For 7 crystals of three elements we have calculated the density and volume per atom with r2SCAN, using VASP, and the results are collected in the following table. The mean atomic mass needs no calculation of this kind, since the formula determines it.

| crystal | structure | mean atomic mass (u) | density (g/cm³) | volume per atom (Å³) |
|---|---|---|---|---|
| Ga4Sb3N | Cm | 82.3 | 5.8 | 23.76 |
| LaAgS2 | P1 | 77.7 | 5.5 | 23.30 |
| Ga3AlAs4 | P3m1 | 67.0 | 4.9 | 22.81 |
| CaHI | P4/nmm | 56.0 | 3.8 | 24.51 |
| WGe2H4 | I4/mmm | 47.6 | 7.4 | 10.69 |
| BaTiO3 | Cmmm | 46.6 | 6.0 | 12.87 |
| LiH3O2 | P6/mmm | 7.0 | 2.1 | 5.64 |

Crystals with a larger volume per atom tend to have a higher mean atomic mass as well, though the rule is not without exceptions. Exceptions exist, and CaHI and LaAgS2 provide one. Although CaHI has the larger volume per atom of the two, 24.51 Å³ against 23.30 Å³, its mean atomic mass of 56.0 u is lower than that of LaAgS2, 77.7 u.